We calculated the densities of states near the Fermi level of 11 crystals that contain oxygen with WC. The runs were done in SIESTA 5.4.2. The table shows the results. The crystal structures were relaxed beforehand with a different method, r2SCAN. The column for mean atomic mass follows directly from each formula.

```
crystal             DOS within 0.2 eV of the Fermi level (states/eV per atom)  mean atomic mass (u)
AuO2 (fluorite)                                                          0.83                    76
Ba2RuSnO6 (P4/mmm)                                                       0.34                    59
NbVO4 (Cmmm)                                                             0.66                    35
NiMoO3 (R-3)                                                             0.38                    41
AuO2 (I4_1/amd)                                                          0.43                    76
HfWO4 (Cmmm)                                                             0.73                    71
BaTa2PbO6 (P4/mmm)                                                       0.34                    80
WO2 (rutile)                                                             0.32                    72
Ba2NbRuO6 (P4/mmm)                                                       0.33                    56
Sc2AlRuO6 (R-3)                                                          0.57                    31
ZnCdO2 (I4_1/amd)                                                        0.02                    52
```

Knowing the density of states near the Fermi level does not help to predict the mean atomic mass in this set.

These calculations do not show whether all of these crystals can be made. Some exist only on paper.